**Summary of surface energy, minimum direct gap and ionisation energy in films that contain calcium**

PBEsol calculations in GPAW give the surface energy, minimum direct gap and ionisation energy shown below for 11 films that contain calcium.

```
crystal          crystal structure    film  surface energy (J/m²)  minimum direct gap (eV)  ionisation energy (eV)
CaF2(111)                 fluorite  15.7 Å                  0.416                     7.06                    8.10
CaSO4(001)                    Cmcm  14.0 Å                  0.356                     6.22                    7.18
CaBr2(001)                    Pnnm   8.6 Å                  0.325                     4.52                    6.81
CaHfO2F2(11-20)                R3m   3.7 Å                  0.742                     4.36                    5.87
CaV2O6(110)                   C2/m  13.7 Å                  0.524                     2.56                    7.36
CaSe(001)                rock salt   5.9 Å                  0.420                     2.34                    4.94
CaBe2As2(11-20)              P-3m1   7.7 Å                  0.764                     1.79                    4.13
CaTe(110)                rock salt   8.9 Å                  0.662                     1.74                    4.43
Ca2Sb(100)                  I4/mmm   4.7 Å                  0.558                     0.52                    2.79
Ca3In2As4(001)                Pnnm   8.7 Å                  0.841                     0.42                    4.08
CaCd2As2(11-20)              P-3m1   6.6 Å                  0.762                     0.19                    4.37
```

Crystals whose minimum direct gap is larger tend to have a lower surface energy. Compared with CaBr2(001), CaF2(111) has a larger minimum direct gap (7.06 eV, 4.52 eV) and still a higher surface energy (0.416 J/m², 0.325 J/m²). The surface energy spans from 0.325 J/m² for CaBr2(001) to 0.841 J/m² for Ca3In2As4(001). Crystals that contain arsenic (3 in all) average 0.789 J/m² in surface energy, against 0.500 J/m² for the remaining ones.